### Table: electron affinity and minimum direct gap for sheets that contain bromine

The table below lists the electron affinity and minimum direct gap of 8 sheets that contain bromine, which I calculated with HSE06 in VASP 6.6.1. For the structures I relied on a prior relaxation with PBE+D3(BJ), a separate method from the one behind these numbers.

| crystal | form | electron affinity (eV) | minimum direct gap (eV) |
|---|---|---|---|
| Mg2BrCl3 | 2 layers | 1.98 | 6.8 |
| MgBr2 | single layer | 2.12 | 6.1 |
| LiCuBr2 | 2 layers | 2.84 | 3.9 |
| ZrBrN | turned 180°, Br over N | 4.31 | 3.1 |
| AuBr | single layer | 3.10 | 3.0 |
| NbSe2Br2 | 2 layers | 3.89 | 1.9 |
| NbIBrO | 2 layers | 4.22 | 1.8 |
| GaCuBr4 | 2 layers | 4.66 | 1.7 |

I find the largest minimum direct gap for Mg2BrCl3, at 6.8 eV, and the smallest for GaCuBr4, at 1.7 eV. If I compare two crystals from the table, the one with the larger electron affinity more often than not has the smaller minimum direct gap. Compare ZrBrN and NbSe2Br2. The electron affinity is 4.31 eV for ZrBrN and 3.89 eV for NbSe2Br2, the minimum direct gap 3.1 eV and 1.9 eV. Here the crystal with the larger electron affinity has the larger minimum direct gap, contrary to the trend.